# Antimony-doped crystals compared by change in volume per atom and distance to the site's neighbours

This memo covers 13 antimony-doped crystals. Their change in volume per atom and distance to the site's neighbours come from PET-OMat-S calculations run in UPET and are given in the table that follows.

| crystal | crystal structure | defect | change in volume (%) | mean distance to neighbours (Å) |
|---|---|---|---|---|
| NiO | R-3m | Sb-doped, cell of 28 atoms | 4.52 | 2.295 |
| ZnGeN2 | R3m | Sb-doped, cell of 28 atoms | 3.16 | 2.154 |
| Ge2Sn4Te3Se3 | Pm | Sb-doped, cell of 24 atoms | -0.82 | 3.035 |
| Nb2O5 | C2/c | Sb-doped, cell of 42 atoms | -0.49 | 2.015 |
| SiGeO4 | Cmmm | Sb-doped, +1% biaxial strain in the (001) plane, cell of 24 atoms | 3.32 | 1.981 |
| Sn2Pb3S5 | C2/m | Sb-doped, cell of 30 atoms | 2.23 | 3.063 |
| Li2CdPd | Heusler | Sb-doped, cell of 32 atoms | 3.10 | 2.783 |
| Al3Ga3As2P4 | Pmm2 | Sb-doped, cell of 24 atoms | 2.15 | 2.598 |
| La2Ti2O7 | Fd-3m | Sb-doped, cell of 44 atoms | 0.93 | 2.028 |
| TaSi2C3 | P3m1 | Sb-doped, cell of 24 atoms | 1.01 | 2.184 |
| Zn2PN3 | Cmc2_1 | Sb-doped, cell of 36 atoms | 6.87 | 2.343 |
| ScInTe2 | R3m | Sb-doped, cell of 28 atoms | -0.71 | 2.969 |
| HgTe | zinc blende | Sb-doped, cell of 32 atoms | 1.50 | 3.021 |

The change in volume per atom spans a range from -0.82 % for Sb-doped Ge2Sn4Te3Se3 up to 6.87 % for Sb-doped Zn2PN3. In this table, change in volume per atom and distance to the site's neighbours show no clear relation to each other. For the 3 crystals that contain tellurium, the mean change in volume per atom comes to -0.01 %. For all others it comes to 2.68 %. Although the change in volume per atom of Sb-doped ZnGeN2 (3.16 %) almost matches that of Sb-doped Li2CdPd (3.10 %), the distance to the site's neighbours does not: 2.154 Å against 2.783 Å.